### Crystals of space group R3m that contain sulfur: elastic constant C44, elastic constant C13, bulk modulus and maximum zone-centre phonon frequency without LO shift

Below are 16 crystals of space group R3m that contain sulfur. For each, elastic constant C44, elastic constant C13, bulk modulus and maximum zone-centre phonon frequency without LO shift were computed with SevenNet-0 in SevenNet.

```json
[
  {"crystal": "CuSbSO", "C44 (GPa)": 2.75, "C13 (GPa)": 8, "bulk modulus (GPa)": 49, "max. phonon at Γ, no LO shift (cm⁻¹)": 274.6},
  {"crystal": "ZrSn3TeS7", "C44 (GPa)": 12.00, "C13 (GPa)": 17, "bulk modulus (GPa)": 29, "max. phonon at Γ, no LO shift (cm⁻¹)": 297.2},
  {"crystal": "MoSn3TeS7", "C44 (GPa)": 13.61, "C13 (GPa)": 19, "bulk modulus (GPa)": 29, "max. phonon at Γ, no LO shift (cm⁻¹)": 290.8},
  {"crystal": "VSn3TeS7", "C44 (GPa)": 13.95, "C13 (GPa)": 21, "bulk modulus (GPa)": 32, "max. phonon at Γ, no LO shift (cm⁻¹)": 277.0},
  {"crystal": "GeSn3TeS7", "C44 (GPa)": 15.78, "C13 (GPa)": 22, "bulk modulus (GPa)": 34, "max. phonon at Γ, no LO shift (cm⁻¹)": 293.8},
  {"crystal": "Na2Li2SeS", "C44 (GPa)": 14.62, "C13 (GPa)": 24, "bulk modulus (GPa)": 28, "max. phonon at Γ, no LO shift (cm⁻¹)": 274.8},
  {"crystal": "CdHgTeS", "C44 (GPa)": 8.20, "C13 (GPa)": 30, "bulk modulus (GPa)": 37, "max. phonon at Γ, no LO shift (cm⁻¹)": 227.4},
  {"crystal": "CaMnS2", "C44 (GPa)": 9.92, "C13 (GPa)": 31, "bulk modulus (GPa)": 44, "max. phonon at Γ, no LO shift (cm⁻¹)": 279.1},
  {"crystal": "ZnHgTeS", "C44 (GPa)": 8.29, "C13 (GPa)": 33, "bulk modulus (GPa)": 41, "max. phonon at Γ, no LO shift (cm⁻¹)": 251.7},
  {"crystal": "Mg4CdS5", "C44 (GPa)": 17.92, "C13 (GPa)": 34, "bulk modulus (GPa)": 53, "max. phonon at Γ, no LO shift (cm⁻¹)": 350.0},
  {"crystal": "Mg2Zn3Se2S3", "C44 (GPa)": 20.00, "C13 (GPa)": 38, "bulk modulus (GPa)": 59, "max. phonon at Γ, no LO shift (cm⁻¹)": 311.0},
  {"crystal": "In2CS", "C44 (GPa)": 19.28, "C13 (GPa)": 39, "bulk modulus (GPa)": 74, "max. phonon at Γ, no LO shift (cm⁻¹)": 580.4},
  {"crystal": "Zn3CdSeS3", "C44 (GPa)": 20.58, "C13 (GPa)": 41, "bulk modulus (GPa)": 63, "max. phonon at Γ, no LO shift (cm⁻¹)": 277.4},
  {"crystal": "MgZn4S5", "C44 (GPa)": 24.29, "C13 (GPa)": 41, "bulk modulus (GPa)": 67, "max. phonon at Γ, no LO shift (cm⁻¹)": 338.5},
  {"crystal": "MgPbSeS", "C44 (GPa)": 29.13, "C13 (GPa)": 45, "bulk modulus (GPa)": 59, "max. phonon at Γ, no LO shift (cm⁻¹)": 214.9},
  {"crystal": "MnZnS2", "C44 (GPa)": 17.99, "C13 (GPa)": 45, "bulk modulus (GPa)": 64, "max. phonon at Γ, no LO shift (cm⁻¹)": 298.8}
]
```

Crystals with a higher bulk modulus tend to have a higher elastic constant C13. Compare CuSbSO with Na2Li2SeS. The bulk modulus is 49 GPa for CuSbSO and 28 GPa for Na2Li2SeS. The elastic constant C13 is 8 GPa and 24 GPa. So CuSbSO has the higher bulk modulus and yet the lower elastic constant C13.